Calculated volume per atom and density for crystals of space group P1

Below you will find 13 crystals of space group P1. Their volume per atom and density were calculated with PBE, and VASP 6.6.1 was the program used. Unlike the other columns, the mean atomic mass comes from the formula alone, not from the calculations.

| crystal | volume per atom (Å³) | mean atomic mass (u) | density (g/cm³) |
|---|---|---|---|
| NaPr | 35.7 | 81.95 | 3.81 |
| Cd3Te2Se | 34.1 | 111.90 | 5.45 |
| WCl5 | 32.7 | 60.18 | 3.05 |
| Pr4O | 27.7 | 115.93 | 6.96 |
| Mg5ZnBe4Te8Se2 | 27.4 | 70.08 | 4.25 |
| Al2Cl | 24.9 | 29.80 | 1.99 |
| Tm3BF | 24.6 | 107.32 | 7.26 |
| Cu2PbS4 | 22.5 | 66.08 | 4.87 |
| ScAsS | 21.1 | 50.65 | 3.98 |
| Pb5B4O11 | 16.4 | 62.76 | 6.33 |
| Si9N8O6 | 12.5 | 20.04 | 2.67 |
| CaRu2O4 | 12.2 | 43.74 | 5.96 |
| AlO2 | 11.1 | 19.66 | 2.95 |

As a general pattern, the density tends to be higher where the mean atomic mass is higher. Some crystals may not follow it. Looking closely, NaPr and CaRu2O4 do not fit the pattern. The mean atomic mass is 81.95 u for NaPr and 43.74 u for CaRu2O4, while the density is 3.81 g/cm³ for NaPr and 5.96 g/cm³ for CaRu2O4, so the density of NaPr is lower.

Since density is mean atomic mass divided by volume per atom, heavier atoms can be outweighed by a larger volume. That is what happens for NaPr: its volume per atom is 35.7 Å³, against 12.2 Å³ for CaRu2O4, so it ends up less dense despite its heavier atoms. The highest density belongs to Tm3BF, at 7.26 g/cm³. At the other end sits Al2Cl, whose density of 1.99 g/cm³ is the lowest in the table. Keep in mind that volumes from PBE usually come out slightly larger than measured, which makes the densities slightly too low.